# Crystals of space group R32: maximum atomic spin moments

The maximum atomic spin moments shown here were obtained from PBE calculations in GPAW for 13 crystals of space group R32. The mean atomic mass followed from the formula and was therefore not one of the calculated results.

\begin{tabular}{lrr}
\hline
crystal & max. spin moment of an atom (μB) & mean atomic mass (u) \\
\hline
Mn2FeTe3 & 3.502 & 91 \\
Mn6TeSe5 & 3.933 & 71 \\
Co3Au3O8 & 1.296 & 64 \\
Mn3Au3O8 & 3.358 & 63 \\
KCuBi2O6 & 0.026 & 62 \\
CrSbO3 & 2.721 & 44 \\
InFeO3 & 3.803 & 44 \\
CaZrRu2O6 & 0.741 & 43 \\
SrZrFe2O6 & 3.709 & 39 \\
Fe4S3O3 & 3.315 & 37 \\
YSc2TiO6 & 0.718 & 32 \\
LiFeC2O6 & 3.933 & 18 \\
LiVC2O6 & 1.803 & 18 \\
\hline
\end{tabular}

The mean maximum atomic spin moment was 3.652 μB for the 5 crystals that contain iron and 1.825 μB for the remaining ones. No clear relation between maximum atomic spin moment and mean atomic mass could be seen in this table.

It should be kept in mind that calculations of this kind cannot tell whether every one of these crystals can be made. Some have only been proposed on paper.